**Minimum direct gap, electron affinity and ionisation energy for a set of films that contain selenium**

This table gives calculated values of the minimum direct gap, electron affinity and ionisation energy for 9 films that contain selenium. All values come from PW91 calculations run in VASP. Note the two steps: the structures were relaxed with PBE, and the properties were calculated afterwards with a different method.

```
crystal	crystal structure	film	minimum direct gap (eV)	electron affinity (eV)	ionisation energy (eV)
ScSnSe2I(100)	I-4m2	9.0 Å	1.393	4.3	5.71
GaAgSe2(110)	I-42d	8.6 Å	1.325	4.4	5.73
GeSe2(010)	Fdd2	10.1 Å	1.067	4.8	5.88
BiSbSe3(100)	Pnma	11.6 Å	1.060	4.4	5.38
Cs2Se3(100)	Cmc2_1	12.2 Å	0.902	3.6	4.47
CuBiTeSe(010)	Pmc2_1	4.4 Å	0.820	3.8	4.64
Pb5Te2Se3(100)	C2/m	12.9 Å	0.658	4.1	4.73
Pb3SeS2(100)	C2/m	19.3 Å	0.466	4.1	4.54
Pb3TeSe2(010)	C2/m	20.2 Å	0.453	4.3	4.70
```

Of all crystals in the table, ScSnSe2I(100) has the largest minimum direct gap (1.393 eV), and Pb3TeSe2(010) has the smallest minimum direct gap (0.453 eV). Crystals with a larger minimum direct gap tend to have a higher ionisation energy as well. Cs2Se3(100) and Pb3TeSe2(010) go against this tendency. The minimum direct gap is 0.902 eV for Cs2Se3(100) and 0.453 eV for Pb3TeSe2(010), so it is larger for Cs2Se3(100), but the ionisation energy of Cs2Se3(100) is lower: 4.47 eV compared with 4.70 eV. On average, the minimum direct gap is 0.526 eV for the 3 crystals that contain lead. For the remaining crystals it is 1.095 eV.